Results table: change in volume per atom and substitution energy of indium-doped crystals that contain tin

The table below lists the change in volume per atom and substitution energy of 12 indium-doped crystals that contain tin, calculated with PBEsol in VASP.

```
crystal     crystal structure                      defect  change in volume (%)  substitution energy (eV)
Cu2ZnSnSe4              I-42m  In-doped, cell of 32 atoms                -0.214                     -0.36
CoSnO2                   R-3m  In-doped, cell of 28 atoms                -0.448                     -0.29
Nb2SnC               P6_3/mmc  In-doped, cell of 32 atoms                -0.132                      0.09
Si5Sn3                   Amm2  In-doped, cell of 32 atoms                -0.452                      0.20
SnSb                rock salt  In-doped, cell of 32 atoms                -0.101                      0.20
SiGe3Sn2                 P3m1  In-doped, cell of 24 atoms                -0.233                      0.34
ZnSnP2                  I-42d  In-doped, cell of 32 atoms                -0.212                      0.35
Nb6SnPb                  Pm-3  In-doped, cell of 32 atoms                 0.030                      0.92
GeSnO4                 Pmn2_1  In-doped, cell of 24 atoms                 1.533                      2.28
Sr2HfSnO6                I4/m  In-doped, cell of 40 atoms                 0.902                      2.71
BaSnF6                    R-3  In-doped, cell of 32 atoms                 1.149                      3.93
Si3Ge2SnN8                 C2  In-doped, cell of 28 atoms                 4.548                      4.66
```

Crystals with a larger change in volume per atom mostly have a higher substitution energy as well, though not in every case. One exception: In-doped Cu2ZnSnSe4 has the larger change in volume per atom (-0.214 % against -0.452 % for In-doped Si5Sn3), yet its substitution energy (-0.36 eV) is lower than that of In-doped Si5Sn3 (0.20 eV).

Comparing In-doped Nb2SnC with In-doped SiGe3Sn2 gives another exception. The change in volume per atom is larger for In-doped Nb2SnC (-0.132 %, compared with -0.233 % for In-doped SiGe3Sn2), yet the substitution energy of In-doped Nb2SnC is lower (0.09 eV, compared with 0.34 eV for In-doped SiGe3Sn2). For the 3 entries that contain germanium, the mean change in volume per atom comes to 1.949 %. For the rest it is 0.058 %. For these neutral defects, the energies assume exchange of atoms with the pure elements.